Net spin moments per atom of crystals that contain sulfur

The table lists the net spin moments per atom of 6 crystals that contain sulfur, as calculated with r2SCAN in Quantum ESPRESSO. Prior to these calculations, all structures were relaxed using rev-vdW-DF2. The mean atomic mass is not a result of the calculations but follows directly from the formula.

```
crystal           net moment per atom (μB)  mean atomic mass (u)
ReWS4 (P-6m2)                         0.16                    83
TiReS4 (P-3m1)                        0.00                    60
V2WMoS8 (P-6m2)                       0.16                    53
VMoS4 (P-6m2)                         0.16                    46
CrS2 (Fd-3m)                          0.70                    39
CrS2 (CdI2 type)                      0.71                    39
```

The largest net spin moment per atom in the table is found for CrS2 (CdI2 type) (0.71 μB), the smallest for TiReS4 (0.00 μB). Crystals with a larger net spin moment per atom tend to have a lower mean atomic mass. An exception is formed by ReWS4 and TiReS4: the net spin moment per atom of ReWS4 (0.16 μB) is larger than that of TiReS4 (0.00 μB), yet its mean atomic mass (83 u) is higher than that of TiReS4 (60 u).